## Crystals that contain gold: density and volume per atom

This table covers 8 crystals that contain gold. For each, it gives the density and volume per atom, calculated with PBE in Quantum ESPRESSO 7.5.

| crystal | structure | density (g/cm³) | volume per atom (Å³) |
|---|---|---|---|
| RbAu | CsCl type | 6.35 | 36.930 |
| CsAu2Br3 | Cmcm | 5.84 | 36.301 |
| La2ZnAu | P4/mmm | 8.34 | 26.878 |
| NaAu3O2 | P-3m1 | 8.07 | 22.159 |
| Au4BrN3Cl2 | C2 | 8.13 | 20.021 |
| YAl8Au4 | I4/mmm | 7.84 | 17.792 |
| Au3W | Fm-3m | 18.58 | 17.309 |
| NiAu3 | Cu3Au type | 16.64 | 16.207 |

A trend links the two properties. When the volume per atom is larger, the density is usually lower. La2ZnAu and YAl8Au4 go against this trend. The volume per atom of La2ZnAu is larger (26.878 Å³ against 17.792 Å³). Yet its density is higher: 8.34 g/cm³ against 7.84 g/cm³. Heavier atoms make La2ZnAu denser than YAl8Au4. The mean atomic mass is 135.04 u for La2ZnAu and 84.05 u for YAl8Au4. This more than offsets the larger volume per atom of La2ZnAu. The density ranges from 5.84 g/cm³ for CsAu2Br3 to 18.58 g/cm³ for Au3W.

Volumes from PBE tend to be slightly too large, so densities come out slightly too low.